## Crystals that contain silicon and their transverse speed of sound, estimated Vickers hardness and bulk modulus

The table lists the transverse speed of sound, estimated Vickers hardness and bulk modulus of 13 crystals that contain silicon, calculated with GFN1-xTB in tblite.

```
crystal	structure	transverse speed of sound (km/s)	estimated Vickers hardness (GPa)	bulk modulus (GPa)
Si4SnC5	R3m	5.42	18	200
Si6GeSn	Cm	3.50	6	84
Si4Sn	C2/m	3.40	6	80
Si5Sn	C2/m	3.49	6	82
Si6Ge5Sn	P31m	3.09	5	77
Si4GeSn	Pmma	3.04	5	78
Si5Sn3	Pm	2.66	4	74
SiGe3Sn2	Cmc2_1	2.30	4	71
Si5Sn3	P3m1	2.58	4	66
Si6GeSn5	P31m	2.36	4	72
SiGe4Sn3	P-43m	2.15	4	69
Si3Ge4Sn3	R3m	2.25	4	64
Si5Sn3	Cmm2	2.36	4	73
```

A higher transverse speed of sound is, for most entries, accompanied by a higher bulk modulus. The trend does not hold for Si5Sn3 (P3m1) and SiGe3Sn2. Although the transverse speed of sound of Si5Sn3 (P3m1), 2.58 km/s, is higher than that of SiGe3Sn2, 2.30 km/s, the bulk modulus of Si5Sn3 (P3m1) (66 GPa) is lower than that of SiGe3Sn2 (71 GPa). Among these crystals, Si4SnC5 has the highest bulk modulus (200 GPa) and Si3Ge4Sn3 the lowest bulk modulus (64 GPa).